The table lists the band gap, formation energy, density and mean nearest-neighbour distance of 13 crystals that contain gallium, calculated with PBEsol in Quantum ESPRESSO.

```
crystal,structure,band gap (eV),formation energy (eV/atom),density (g/cm³),mean nearest-neighbour distance (Å)
ScGaIn2N4,R-3m,1.2,-0.46,7.3,2.225
GaIn3,Fm-3m,0.0,0.06,7.2,3.142
Ga2BSb2As,I-4m2,0.0,0.35,6.9,2.457
Sc2GaInN4,Cmmm,0.6,-0.99,6.2,2.186
Sr2NbGaO6,Fm-3m,3.4,-2.80,5.9,2.129
GaB2SbN2,P3m1,0.0,0.26,5.7,1.816
AlGaIn2Se6,P-6m2,0.0,-0.46,5.5,2.565
Ga3PN2,P3m1,0.0,-0.32,5.3,2.030
GaIn2B5N8,Pm,0.9,-0.48,5.2,1.610
Ga2In2SbAsP2,Pm,0.0,-0.21,5.2,2.453
GaInF6,R-3,4.5,-2.58,4.7,1.921
Al3Ga2N5,R3m,2.8,-1.12,4.4,1.903
AlGa2BP4,P-42m,1.0,-0.32,3.5,2.154
```

A larger band gap generally goes with a lower formation energy. The trend does not hold for ScGaIn2N4 against Sc2GaInN4. Although ScGaIn2N4 has a larger band gap, 1.2 eV compared with 0.6 eV, its formation energy of -0.46 eV/atom is higher than the -0.99 eV/atom of Sc2GaInN4.

Likewise, the band gap of AlGa2BP4 is larger than that of AlGaIn2Se6 (1.0 eV against 0.0 eV), but its formation energy, at -0.32 eV/atom, is higher than that of AlGaIn2Se6 (-0.46 eV/atom). At the two ends of the range in formation energy stand Ga2BSb2As, with 0.35 eV/atom, and Sr2NbGaO6, with -2.80 eV/atom.